**Band gaps of crystals of space group P3m1 that contain sulfur**

Calculations with PBE, run in FLEUR, provide the band gaps of the 9 crystals of space group P3m1 that contain sulfur in the table below. A relaxation with PBEsol precedes these calculations and supplies the structures. We take the mean atomic mass from the chemical formula. No calculation is needed for it.

| crystal | band gap (eV) | mean atomic mass (u) |
|---|---|---|
| Cd6TeS5 | 0.00 | 80.20 |
| TiSnS | 0.00 | 66.21 |
| MnHgS2 | 0.00 | 79.91 |
| ZnCdHg2S4 | 0.37 | 88.40 |
| GePb2Te2S | 0.51 | 129.05 |
| MgZnHgS3 | 0.98 | 64.41 |
| CdPbSeS | 1.03 | 107.66 |
| BaHfS3 | 1.50 | 82.40 |
| Mg2SeS | 2.89 | 39.91 |

The mean atomic mass does not follow the band gap in any clear way here.